Crystals that contain lithium compared by density and effective electron mass

Calculations with PBE in CP2K 2026.2 supplied the density and effective electron mass for the 7 crystals that contain lithium listed here.

| crystal | structure | density (g/cm³) | electron mass (mₑ) |
|---|---|---|---|
| LiClO4 | Cmcm | 2.2 | 0.933 |
| LiF | rock salt | 2.5 | 0.811 |
| KLi2AgF4 | I-4 | 3.4 | 0.660 |
| LiZrCuS3 | Cmcm | 3.9 | 0.550 |
| LiZr2BiO6 | P4/mmm | 5.8 | 0.451 |
| Li2CdSiO4 | C2/m | 4.5 | 0.420 |
| Li2Al2TeSe3 | C2 | 3.5 | 0.272 |

Of all the entries, LiClO4 shows the largest effective electron mass and Li2Al2TeSe3 the smallest: 0.933 mₑ against 0.272 mₑ. As a rule, though not without exceptions, the effective electron mass falls as the density rises. The trend fails for LiZr2BiO6 against Li2Al2TeSe3: LiZr2BiO6 leads in density (5.8 g/cm³ against 3.5 g/cm³), but its effective electron mass is larger (0.451 mₑ against 0.272 mₑ). Not every crystal in this list is known to be obtainable, and calculations of this sort cannot decide the question. A few exist only on paper.